The following table gives calculated values for the lattice parameter a, minimum optical phonon frequency and maximum zone-centre phonon frequency without LO shift of 6 crystals of space group P6/mmm that contain silicon. The calculations were carried out in the unnamed code with PBEsol.

```
crystal,a (Å),min. optical phonon at Γ (cm⁻¹),"max. phonon at Γ, no LO shift (cm⁻¹)"
ZrCo6Si6,4.8492,-97.39,513
ThRu3Si2,5.5707,-52.38,439
BaSi2,4.0911,-80.85,438
LaIr3Si2,5.5921,69.15,437
LaRh3Si2,5.5687,61.26,404
LaPd2Si3,5.3410,41.91,357
```

The maximum zone-centre phonon frequency without LO shift ranges from 357 cm⁻¹ for LaPd2Si3 to 513 cm⁻¹ for ZrCo6Si6. The table suggests an inverse connection between minimum optical phonon frequency and maximum zone-centre phonon frequency without LO shift. Crystals with a higher minimum optical phonon frequency usually show a lower maximum zone-centre phonon frequency without LO shift. The tendency does not hold for every pair. Compare LaIr3Si2 and LaPd2Si3: LaIr3Si2 has the higher minimum optical phonon frequency (69.15 cm⁻¹ against 41.91 cm⁻¹), while its maximum zone-centre phonon frequency without LO shift is higher (437 cm⁻¹ against 357 cm⁻¹). It is customary to report imaginary phonon frequencies as negative values, and the table follows that practice. A negative frequency therefore shows that the structure is not stable in this form.